The band gap and static permittivity of 7 crystals that contain scandium were calculated with LDA in VASP and are gathered in the table that follows.

```
crystal	structure	band gap (eV)	static relative permittivity
ScInSi2O7	C2	3.69	10
Sc2TiSiO7	Cm	4.13	12
ScAlO3	R3c	4.73	14
YSc2InO6	R3	3.72	17
YScO3	P3m1	3.63	20
Sc2AlGaO6	P-6m2	3.33	21
YScInN3	P3m1	1.06	44
```

No crystal here exceeds ScAlO3 in band gap, and none falls below YScInN3, whose value of 1.06 eV compares with 4.73 eV for ScAlO3. Crystals with a larger band gap tend to have a lower static permittivity, though the trend is not strict. Not every pair follows it, however. For ScAlO3 the band gap is 4.73 eV and for ScInSi2O7 it is 3.69 eV, so ScAlO3 has the larger band gap, but its static permittivity of 14 is higher than the 10 found for ScInSi2O7. Separating out the 3 crystals that contain yttrium gives a mean band gap of 2.80 eV for that group and 3.97 eV for the remainder.